# Minimum direct gap and electron affinity for a set of single layers

For this exercise we took 12 single layers and calculated their minimum direct gap and electron affinity with PBE+D4, using VASP. The results are in the table.

```
crystal  minimum direct gap (eV)  electron affinity (eV)
As                         0.369                   3.818
P                          0.736                   4.167
Sb2S3                      1.006                   5.053
Bi2Se2S                    1.285                   4.984
Bi2Se3                     1.304                   4.995
Bi2S3                      1.488                   5.267
InTe                       1.691                   3.831
InSe                       1.718                   4.354
GaTe                       1.975                   3.768
InS                        1.989                   4.501
GaS                        2.834                   3.687
BiClO                      3.474                   4.642
```

Sorting the crystals by minimum direct gap did not put the electron affinity in any clear order. Looking down the electron affinity column, we found the largest value for Bi2S3 (5.267 eV) and the smallest for GaS (3.687 eV).